Computed band gap and cohesive energy of crystals of three elements

The band gap and cohesive energy of 6 crystals of three elements were calculated with PBE+D3(BJ) in the unnamed code and are gathered in the table that follows. The column of mean atomic masses is derived from the formulas and is independent of the calculations.

```
crystal	structure	mean atomic mass (u)	band gap (eV)	cohesive energy (eV/atom)
HfSiO4	I4_1/amd	45	5.40	7.2
MgO2H2	P-3m1	12	4.51	4.3
ZnSnN2	Pna2_1	53	0.17	3.9
Ge2Sb2Te5	Cm	114	0.03	3.2
GeSb2Te4	R-3m	118	0.10	3.1
LiInTe2	chalcopyrite	94	1.53	3.1
```

No crystal here exceeds HfSiO4 in band gap, and none falls below Ge2Sb2Te5, whose value of 0.03 eV compares with 5.40 eV for HfSiO4. There is a broad tendency for the mean atomic mass to move opposite to the band gap, so that a larger band gap mostly comes with a lower mean atomic mass. Compare HfSiO4 with MgO2H2. The former has the larger band gap, 5.40 eV against 4.51 eV, but its mean atomic mass is higher, 45 u against 12 u. The 3 crystals that contain tellurium have a mean band gap of 0.55 eV, while the remaining ones average 3.36 eV.